Using UPET and PET-OMat-S, we calculated the volumes per atom for 12 crystals that contain sodium, and the table shows the results. Unlike the other properties, the mean atomic mass needs no calculation beyond simple arithmetic, since it comes straight from the formula.

```
crystal           structure  mean atomic mass (u)  volume per atom (Å³)
NaClO4                 Cmcm                 20.41                14.271
NaAlSi         half-Heusler                 26.02                20.746
Na2CoRuO4              C2/m                 33.75                11.069
Na6TeC                P-6m2                 34.69                25.997
Na2Ti3Cl8              R-3m                 36.40                23.625
Na2LiBr2Cl             P3m1                 41.36                23.847
Na3LiAgBr2Cl3          Imm2                 44.99                23.308
NaZnAs               P4/nmm                 54.43                20.951
RbNaICl                P4mm                 67.70                39.489
NaSb               P6_3/mmc                 72.38                37.376
Na2LiTe3               Cmcm                 72.62                30.689
Na4Sb4Se7S              R3m                 72.74                26.087
```

There is a clear tendency here for a larger volume per atom to come with a higher mean atomic mass. Compare Na6TeC with NaZnAs. Na6TeC has a larger volume per atom, 25.997 Å³ against 20.951 Å³, and still its mean atomic mass, at 34.69 u, is lower than that of NaZnAs, at 54.43 u. The comparison of RbNaICl with Na4Sb4Se7S also goes against the trend. The volume per atom of RbNaICl is larger (39.489 Å³ versus 26.087 Å³), while its mean atomic mass (67.70 u) is lower than that of Na4Sb4Se7S (72.74 u). The volume per atom barely differs between Na6TeC (25.997 Å³) and Na4Sb4Se7S (26.087 Å³), but the mean atomic mass clearly does, at 34.69 u and 72.74 u.